Using SIESTA, the density of states near the Fermi level and work function of 12 films with (100) faces were calculated with PBE. The results are tabulated below. Structural relaxation had been carried out separately, with PBEsol, prior to these calculations.

\begin{tabular}{lrrrr}
\hline
crystal & crystal structure & film & DOS within 0.2 eV of the Fermi level (states/eV per atom) & work function (eV) \\
\hline
Pt2SiGe(100) & Pmn2\_1 & 7.3 Å & 0.397 & 4.7 \\
LaCu2Si2(100) & I4/mmm & 8.2 Å & 0.494 & 3.6 \\
ScAu2(100) & I4/mmm & 7.0 Å & 0.502 & 3.5 \\
TlCu2Se2(100) & I4/mmm & 5.7 Å & 0.536 & 5.1 \\
WAs2(100) & C2/m & 15.8 Å & 0.553 & 4.5 \\
YNi2P2(100) & I4/mmm & 5.7 Å & 0.577 & 3.8 \\
GaCoAgSb(100) & Pmn2\_1 & 9.4 Å & 0.676 & 4.2 \\
Zr2N(100) & rutile & 13.4 Å & 0.790 & 2.5 \\
CoNiB2(100) & P2\_1/m & 3.7 Å & 0.874 & 4.9 \\
ZrHfCu(100) & I4mm & 7.9 Å & 0.978 & 3.1 \\
V2CoRhGe2(100) & Pmn2\_1 & 5.6 Å & 1.013 & 4.3 \\
Ni3Ru(100) & Pmmn & 8.2 Å & 1.747 & 4.9 \\
\hline
\end{tabular}

At the top of the range in density of states near the Fermi level stands Ni3Ru(100) with 1.747 states/eV per atom. At the bottom stands Pt2SiGe(100) with 0.397 states/eV per atom. No clear relation between the density of states near the Fermi level and the work function is seen in this table. Among the listed crystals, 3 contain nickel. Their mean density of states near the Fermi level is 1.066 states/eV per atom, compared with 0.660 states/eV per atom for the rest.